### Films with (001) faces: calculated density of states near the Fermi level and net spin moment per atom

For 14 films with (001) faces we calculated the density of states near the Fermi level and net spin moment per atom with PBE, using FLEUR MaX-R8.1, and the results are collected in the table below.

```
crystal          crystal structure                     film  DOS within 0.2 eV of the Fermi level (states/eV per atom)  net moment per atom (μB)
GdN(001)                         –  10 Å, Gd at the surface                                                       0.02                     3.500
CrTe(001)                rock salt                   17.2 Å                                                       0.45                     1.999
Mn2Cd3(001)                      –  11 Å, Mn at the surface                                                       0.80                     1.706
Fe2Ni(001)                  I4/mmm                   16.7 Å                                                       0.89                     1.966
Fe4Ni(001)                  I4/mmm                   14.2 Å                                                       1.01                     2.288
FeCo2Ni2Pd(001)                  –  12 Å, Pd at the surface                                                       1.04                     1.315
MnFe2(001)                    Fmmm                   12.1 Å                                                       1.23                     1.768
FeCo2Ni2Ru(001)                  –  12 Å, Ru at the surface                                                       1.26                     1.396
Ni2AgAu2(001)                    –   7 Å, Ni at the surface                                                       1.28                     0.206
CoRh2(001)                       –  12 Å, Co at the surface                                                       1.43                     0.808
Co(001)                        fcc                    5.3 Å                                                       1.48                     1.804
Fe2NiW2(001)                     –    7 Å, W at the surface                                                       1.50                     0.885
AlNi2Ru2(001)                    –   7 Å, Ni at the surface                                                       1.54                     0.418
Fe2NiRu2(001)                    –   7 Å, Ru at the surface                                                       1.64                     1.389
```

The largest net spin moment per atom in the table belongs to GdN(001), at 3.500 μB, while Ni2AgAu2(001) has the smallest, at 0.206 μB. As a rule, though not in every case, the crystals with a higher density of states near the Fermi level are those with a smaller net spin moment per atom. A counterexample is Co(001), whose density of states near the Fermi level (1.48 states/eV per atom) is higher than that of FeCo2Ni2Pd(001) (1.04 states/eV per atom) but whose net spin moment per atom (1.804 μB) is larger than the value for FeCo2Ni2Pd(001) (1.315 μB). The comparison of Fe2NiRu2(001) and Ni2AgAu2(001) does not fit the tendency either, since Fe2NiRu2(001) has the higher density of states near the Fermi level, 1.64 states/eV per atom against 1.28 states/eV per atom, while its net spin moment per atom is larger, 1.389 μB against 0.206 μB for Ni2AgAu2(001).